Computed density and maximum zone-centre phonon frequency without LO shift of crystals that contain nickel

The table lists the density and maximum zone-centre phonon frequency without LO shift of 14 crystals that contain nickel, calculated with MACE-MPA-0 in MACE 0.3.16.

```
crystal,density (g/cm³),"max. phonon at Γ, no LO shift (cm⁻¹)"
Fe3CoNi3 (Imm2),8.358,236.4
Ni3PdSi4 (R3),6.865,347.9
CoNiF4 (Cmmm),4.511,447.2
ZrNiSi4 (R-3m),4.585,369.5
FeNi4Pd2Pt (P4mm),11.228,242.7
ZnCdNiO3 (Imm2),5.734,486.7
NbNi2Si2 (I4/mmm),6.877,517.1
CoNiPd2 (P3m1),10.228,264.3
TiNi2Au (Heusler),10.958,191.1
ZnNiS4 (P2_1/c),4.252,451.3
Ti2Al6Co2NiCu (Pmm2),5.053,379.4
Ni4PtGe (P-6m2),11.176,262.0
Ni2PdPt (R3m),12.888,266.2
Co3Ni (P4/mmm),8.943,236.2
```

The maximum zone-centre phonon frequency without LO shift is highest for NbNi2Si2 (517.1 cm⁻¹) and lowest for TiNi2Au (191.1 cm⁻¹). A higher density is, in most cases, accompanied by a lower maximum zone-centre phonon frequency without LO shift. Compared with Co3Ni, Ni2PdPt has a higher density (12.888 g/cm³ against 8.943 g/cm³) but a higher maximum zone-centre phonon frequency without LO shift (266.2 cm⁻¹ against 236.2 cm⁻¹), contrary to the trend. A second exception is found for NbNi2Si2 and ZrNiSi4. NbNi2Si2 has the higher density of the two (6.877 g/cm³ against 4.585 g/cm³), yet its maximum zone-centre phonon frequency without LO shift is higher than that of ZrNiSi4 (517.1 cm⁻¹ against 369.5 cm⁻¹). Although their density is almost equal, at 6.865 g/cm³ for Ni3PdSi4 and 6.877 g/cm³ for NbNi2Si2, the two differ clearly in maximum zone-centre phonon frequency without LO shift: 347.9 cm⁻¹ against 517.1 cm⁻¹. Separating the 3 crystals that contain platinum from the rest gives a mean maximum zone-centre phonon frequency without LO shift of 257.0 cm⁻¹ for this group and 357.0 cm⁻¹ for the remainder.